The minimum direct gap and electronic permittivity of crystals of two elements from calculation

The calculations used PBEsol as implemented in VASP 6.6.1. They were carried out for 11 crystals of two elements. The table gives the resulting minimum direct gap and electronic permittivity.

| crystal | structure | minimum direct gap (eV) | electronic relative permittivity |
|---|---|---|---|
| AlP | wurtzite | 2.33 | 8.4 |
| TiO2 | Pbcn | 2.69 | 7.5 |
| GeC5 | P3m1 | 2.48 | 7.4 |
| ZrO2 | P2_1/c | 3.63 | 5.3 |
| Ga2O3 | R-3 | 2.89 | 4.2 |
| K2S | P6_3/mmc | 2.16 | 3.7 |
| PbF2 | P4_12_12 | 4.22 | 3.4 |
| CO2 | P6_322 | 5.79 | 3.1 |
| RbN3 | P4/mmm | 3.70 | 2.5 |
| SiO2 | P4_12_12 | 5.55 | 2.3 |
| CsCl | zinc blende | 4.76 | 2.0 |

The largest minimum direct gap in the table belongs to CO2, with 5.79 eV. The smallest belongs to K2S, with 2.16 eV. Where the minimum direct gap is larger, the electronic permittivity is mostly lower. TiO2 does not fit this pattern when set beside K2S. Its minimum direct gap is larger, 2.69 eV against 2.16 eV. Its electronic permittivity is higher, 7.5 against 3.7. A similar minimum direct gap does not imply a similar electronic permittivity. ZrO2 has 3.63 eV and RbN3 has 3.70 eV. The electronic permittivities are 5.3 and 2.5.